### Density, formation energy and volume per atom for crystals of four elements

Using CP2K 2026.2 with PBE, we calculated the density, formation energy and volume per atom of 8 crystals of four elements, and the results are collected in the table. Only the formula is needed for the mean atomic mass, so it is not a result of the calculations.

```
crystal      structure  mean atomic mass (u)  density (g/cm³)  formation energy (eV/atom)  volume per atom (Å³)
CdSnSbN           P3m1                 91.72            5.842                        0.40                  26.1
In2B3As4N          R3m                 57.58            5.713                        0.22                  16.7
W2MoSi3Ge3          Cm                 85.09            9.686                       −0.13                  14.6
Al5GaSb2As4         Cm                 62.32            4.016                       −0.37                  25.8
Zr4HfTi3Si8         Pm                 56.98            5.663                       −0.86                  16.7
YAgPt2O4        I4/mmm                 81.37            9.980                       −1.08                  13.5
ZrTi2Pb3O9      P4/mmm                 63.50            7.940                       −2.32                  13.3
Mg4SiGeO8         C2/m                 23.28            3.675                       −2.40                  10.5
```

In general, a larger volume per atom goes with a higher formation energy in this table. Al5GaSb2As4 and In2B3As4N run against this tendency: Al5GaSb2As4 has the larger volume per atom of the two (25.8 Å³ against 16.7 Å³), yet its formation energy is lower (−0.37 eV/atom against 0.22 eV/atom).

Crystals that contain oxygen, 3 in all, reach a mean volume per atom of 12.4 Å³. The remaining ones come to 20.0 Å³. Values of volume per atom range from 10.5 Å³ for Mg4SiGeO8 up to 26.1 Å³ for CdSnSbN.

Densities calculated with PBE are usually slightly too low, since its volumes are slightly larger than measured.